# Computed electron mean free path at 300 K, density, density of states near the Fermi level and phonon-limited resistivity at 300 K for a set of crystals of three elements

The table below lists the electron mean free path at 300 K, density, density of states near the Fermi level and phonon-limited resistivity at 300 K of 6 crystals of three elements. All values were calculated with r2SCAN in the unnamed plane-wave code.

| crystal | structure | electron mean free path at 300 K (nm) | density (g/cm³) | DOS within 0.2 eV of the Fermi level (states/eV per atom) | resistivity from phonons at 300 K (μΩ cm) |
|---|---|---|---|---|---|
| AlMoC2 | P-6m2 | 15 | 5.310 | 0.22 | 11 |
| NbV2C | Cmcm | 9 | 7.250 | 0.45 | 16 |
| ZrTaN | P4/nmm | 6 | 10.956 | 0.44 | 22 |
| TiTa2N3 | Amm2 | 4 | 11.963 | 0.49 | 45 |
| V2W3N5 | P-6m2 | 4 | 12.563 | 0.43 | 24 |
| TiTaW2 | Heusler | 4 | 15.141 | 1.14 | 12 |

- For TiTaW2, the density is highest in the table, at 15.141 g/cm³. For AlMoC2, it is lowest, at 5.310 g/cm³.
- When the crystals are compared in pairs, the one with the higher density usually has the shorter electron mean free path at 300 K.
- A mean density of 12.687 g/cm³ is found for the 3 crystals that contain tantalum, and one of 8.374 g/cm³ for all the others.